This memo covers 17 crystals of space group Cm. For each one the table gives Young's modulus and Debye temperature, as calculated with Stillinger-Weber in LAMMPS.

| crystal | Young's modulus (GPa) | elastic Debye temperature (K) |
|---|---|---|
| ZnCd5Te3Se3 | 65 | 224 |
| Cd4Te2SeS | 64 | 226 |
| Zn3CdHg2Se3S3 | 75 | 251 |
| ZnCd4Te2Se2S | 68 | 235 |
| Cd3HgTe3Se | 53 | 185 |
| Cd3Hg3Te3Se2S | 53 | 182 |
| Zn4TeSeS2 | 92 | 318 |
| Cd6TeSe4S | 75 | 250 |
| Zn5HgTe6 | 52 | 194 |
| Hg4TeSeS2 | 51 | 170 |
| Hg5Se2S3 | 59 | 186 |
| ZnCd6S7 | 96 | 326 |
| Cd4HgTe2Se3 | 61 | 206 |
| Cd4TeSeS2 | 78 | 263 |
| Cd4HgTeSe4 | 66 | 218 |
| Zn3HgSe4 | 72 | 243 |
| Zn3HgTe4 | 53 | 191 |

For Debye temperature, the range runs from 170 K for Hg4TeSeS2 up to 326 K for ZnCd6S7. In most cases a higher Debye temperature goes along with a higher Young's modulus. Cd4Te2SeS goes against this: its Debye temperature is higher than that of Cd4HgTeSe4 (226 K against 218 K), yet its Young's modulus is lower (64 GPa against 66 GPa).